## Table of density of states near the Fermi level and volume per atom for crystals that contain cobalt

Listed below are 10 crystals that contain cobalt with their density of states near the Fermi level and volume per atom, as obtained from PBEsol calculations in VASP 6.6.1. These results do not indicate whether every crystal listed can be made. Some of them exist only on paper.

```
crystal     structure  DOS within 0.2 eV of the Fermi level (states/eV per atom)  volume per atom (Å³)
ZrCoGe2        P4/nmm                                                       0.54                15.631
Co5AuSn2         Amm2                                                       1.35                13.326
CoPtSi2        Pmn2_1                                                       0.21                13.178
Zn4CoCu2Au       Pmmm                                                       0.45                12.861
Al4CoNiIr2       I4mm                                                       0.38                12.622
Al4Co3Ni           R3                                                       0.74                11.814
TaVCo4          F-43m                                                       1.72                11.605
MnFe4Co3           Pm                                                       0.95                10.967
Sc2CoNiO6        P4mm                                                       0.35                10.524
Mn2Fe3Co         P3m1                                                       1.33                 9.973
```

Across the table, the volume per atom ranges from 9.973 Å³ for Mn2Fe3Co to 15.631 Å³ for ZrCoGe2. A relation between density of states near the Fermi level and volume per atom cannot be made out from these values. Co5AuSn2 and Mn2Fe3Co have nearly the same density of states near the Fermi level (1.35 states/eV per atom and 1.33 states/eV per atom), but their volume per atom differs clearly: 13.326 Å³ and 9.973 Å³.